Using VASP 6.6.1 with r2SCAN, I calculated the defect formation energy and density of states near the Fermi level of 10 point defects in crystals that contain zirconium, and these are the values.

| crystal | crystal structure | defect | defect formation energy (eV) | DOS within 0.4 eV of the Fermi level (states/eV per atom) |
|---|---|---|---|---|
| ZrAg | R-3m | Ag-on-Zr antisite, cell of 32 atoms | -0.435 | 0.836 |
| Zr3InN2 | P6_3/mmc | Zr-on-In antisite, cell of 36 atoms | 0.645 | 0.442 |
| Zr3TiNb2N6 | Cm | Zr vacancy (site 3 of 3), cell of 23 atoms | 2.106 | 0.285 |
| ZrAs | P6_3/mmc | B interstitial, cell of 33 atoms | 2.552 | 0.417 |
| Zr2HfTiSi8 | Cm | Zr vacancy (site 2 of 2), cell of 35 atoms | 3.463 | 0.225 |
| Zr2Ti2CN3 | R3m | Ti vacancy (next to 6 N), cell of 31 atoms | 3.512 | 0.268 |
| ZrHf4N5 | I4/m | N vacancy (next to 5 Hf and 1 Zr), cell of 29 atoms | 3.650 | 0.309 |
| ZrHfN2 | P-3m1 | N vacancy (next to 3 Hf and 3 Zr), cell of 31 atoms | 3.926 | 0.295 |
| ZrTaC2 | R-3m | Zr vacancy, cell of 27 atoms | 6.060 | 0.196 |
| ZrC | rock salt | Zr interstitial, cell of 55 atoms | 9.504 | 0.185 |

Most crystals with a higher defect formation energy have a lower density of states near the Fermi level. The N vacancy in ZrHfN2 and the Zr vacancy in Zr2HfTiSi8 go against this. The N vacancy in ZrHfN2 has the higher defect formation energy of the two (3.926 eV against 3.463 eV), but its density of states near the Fermi level of 0.295 states/eV per atom is higher than the 0.225 states/eV per atom of the Zr vacancy in Zr2HfTiSi8. The highest density of states near the Fermi level I found is that of the Ag-on-Zr antisite in ZrAg (0.836 states/eV per atom). The lowest density of states near the Fermi level is that of the Zr interstitial in ZrC (0.185 states/eV per atom). I treat the defects as neutral and give their energies for exchange of atoms with the pure elements.